The table below lists ionisation energy, electron affinity and minimum direct gap for 11 films that contain nitrogen, calculated with PBE in GPAW 26.7.0. Before these calculations, all crystal structures were relaxed with r2SCAN.

| crystal | crystal structure | film | ionisation energy (eV) | electron affinity (eV) | minimum direct gap (eV) |
|---|---|---|---|---|---|
| SiGeSnN4(010) | P2_1/m | 6.3 Å | 5.7 | 5.0 | 0.70 |
| Sn3N4(0001) | P6_3/m | 6.9 Å | 5.1 | 4.8 | 0.22 |
| TaNO(001) | P2_1/c | 5.2 Å | 6.5 | 4.7 | 1.81 |
| InN(10-10) | wurtzite | 9.3 Å | 5.1 | 4.7 | 0.41 |
| In3As2N(100) | I-4m2 | 4.1 Å | 4.6 | 4.3 | 0.30 |
| BN(110) | zinc blende | 7.7 Å | 6.4 | 4.0 | 3.04 |
| AlGa2N3(100) | Imm2 | 7.9 Å | 5.6 | 3.7 | 1.98 |
| NaNO2(110) | Imm2 | 12.1 Å | 5.7 | 3.2 | 2.49 |
| AlN(110) | zinc blende | 20.1 Å | 5.6 | 2.9 | 2.80 |
| ScN(110) | zinc blende | 8.6 Å | 3.5 | 2.1 | 1.73 |
| NaCNO(11-20) | R3m | 5.2 Å | 5.9 | 1.4 | 4.46 |

Minimum direct gap and electron affinity run against each other here: a larger minimum direct gap mostly comes with a smaller electron affinity. BN(110) and ScN(110) do not fit the tendency. The minimum direct gap of BN(110) is larger (3.04 eV against 1.73 eV), while its electron affinity is larger (4.0 eV against 2.1 eV).